Here we list 10 films that contain gallium together with their ionisation energy, electron affinity and band gap. The values are results of HSEsol calculations that we run in VASP 6.6.1. We relax the crystal structures with PBE before these calculations.

```
crystal          crystal structure    film  ionisation energy (eV)  electron affinity (eV)  band gap (eV)
GaInSb2(11-20)                 R3m   6.8 Å                     5.0                    4.39            0.7
AlGa2As3(100)                I-4m2   6.1 Å                     5.6                    4.71            0.9
GaIn2As3(11-20)               P3m1  10.7 Å                     5.4                    4.13            1.2
Ga2SbAs(11-20)                P3m1   8.4 Å                     5.4                    3.74            1.6
GaAlAs2(11-20)                 R3m   8.1 Å                     5.6                    3.92            1.7
GaCuSe2(110)                 I-42d   8.0 Å                     6.0                    4.00            2.0
Ga4InAs5(100)                 Imm2   4.1 Å                     5.7                    3.52            2.2
AlGaSbAs(11-20)               P3m1   4.2 Å                     5.8                    3.58            2.3
GaCuS2(110)                  I-42d   7.6 Å                     6.2                    3.73            2.5
LiGaTe2(110)                 I-42d   9.1 Å                     6.2                    3.66            2.6
```

As a rule, where the ionisation energy is higher, the band gap is larger too. One departure is seen for AlGa2As3(100), whose ionisation energy of 5.6 eV is higher than the 5.4 eV of Ga2SbAs(11-20), while its band gap of 0.9 eV is smaller than the 1.6 eV of Ga2SbAs(11-20). For the 3 crystals that contain indium, the mean ionisation energy is 5.4 eV. For all others it is 5.8 eV.